Table: effective electron mass, effective hole mass and band gap of crystals that contain scandium

For 18 crystals that contain scandium, the effective electron mass, effective hole mass and band gap were calculated with revPBE using SIESTA, and the results are collected in the table below. The geometries come from an earlier relaxation with PBEsol. Note the mean atomic mass column: it comes straight from the formula rather than from the calculations.

```
crystal	electron mass (mₑ)	hole mass (mₑ)	mean atomic mass (u)	band gap (eV)
YSc2AlN4 (Cm)	0.27	0.49	32.7	0.39
YSc2AlN4 (I-4m2)	0.23	0.34	32.7	0.41
YSc3InN5 (Cmcm)	0.30	0.43	40.9	0.41
Y2Sc2AlN5 (Cm)	0.28	0.54	36.5	0.46
Sc3In2N5 (I4/mmm)	0.31	0.55	43.5	0.51
Y2Sc2GaN5 (Cm)	0.33	0.61	40.7	0.71
YScGaN3 (P3m1)	0.36	0.65	40.9	0.80
Sc2In2BN5 (R3m)	0.36	0.68	40.0	0.94
Sc2AlIn2N5 (R3m)	0.42	0.58	41.7	1.04
Sc2GaIn2N5 (R3m)	0.38	0.47	45.9	1.06
YSc4In3N8 (Pm)	0.40	0.57	45.3	1.21
Sc2AlN3 (Cm)	0.59	0.44	26.5	1.38
Sc2AgAuO4 (P-6m2)	0.66	0.60	57.3	1.69
ScGa4InN6 (Cm)	0.18	0.55	43.6	1.79
LaYSc2O6 (P4/mmm)	0.62	0.72	41.4	2.63
ScAl4Ga2InO12 (P1)	0.35	3.62	30.0	3.28
ScInSiGeO7 (P1)	0.45	2.30	33.9	3.47
MgSc4ZnO8 (F-43m)	0.62	1.12	28.4	3.76
```

Crystals with a larger band gap tend to have a larger effective electron mass as well, although the trend is not perfect. The trend does not hold everywhere. Compare ScGa4InN6 and YScGaN3, with a band gap of 1.79 eV and 0.80 eV respectively. Although ScGa4InN6 has the larger band gap, its effective electron mass of 0.18 mₑ is smaller than the 0.36 mₑ found for YScGaN3. ScAl4Ga2InO12 likewise does not follow the trend when set against Sc2AlIn2N5. Its band gap is larger (3.28 eV versus 1.04 eV), whereas its effective electron mass is smaller (0.35 mₑ versus 0.42 mₑ). The 5 crystals that contain oxygen have a mean effective electron mass of 0.54 mₑ, compared with 0.34 mₑ for the others.

Band gaps from revPBE are normally underestimated when compared with measurement.